The table below gives the formation energy and maximum zone-centre phonon frequency without LO shift of 14 crystals of space group I-42m. All values were calculated with PET-OMat-S in UPET 0.3.1.

```
crystal     formation energy (eV/atom)  max. phonon at Γ, no LO shift (cm⁻¹)
ZnAu2SnS4                       −0.241                                288.31
TaCu3Se4                        −0.339                                253.91
NaAg2PS4                        −0.443                                490.17
HfSn3S8                         −0.485                                368.29
NaZn2AlTe4                      −0.542                                300.58
ZnCu2GeTe4                      −0.194                                213.04
ZnAu2SnTe4                      −0.190                                162.52
ZnAu2SnSe4                      −0.248                                192.93
BeAl2SiN4                       −1.330                                789.65
CaCu2GeSe4                      −0.622                                256.49
Al2GaBN4                        −1.023                                775.31
CdAu2GeTe4                      −0.151                                194.15
NaGa2CuTe4                      −0.371                                205.39
LiGa2CuTe4                      −0.445                                351.72
```

As a rule, the formation energy is lower where the maximum zone-centre phonon frequency without LO shift is higher, though the rule is not strict. One exception is NaAg2PS4. Its maximum zone-centre phonon frequency without LO shift is higher than that of CaCu2GeSe4 (490.17 cm⁻¹ against 256.49 cm⁻¹), and still its formation energy, at −0.443 eV/atom, is higher than that of CaCu2GeSe4, at −0.622 eV/atom. The formation energy ranges from −1.330 eV/atom for BeAl2SiN4 to −0.151 eV/atom for CdAu2GeTe4.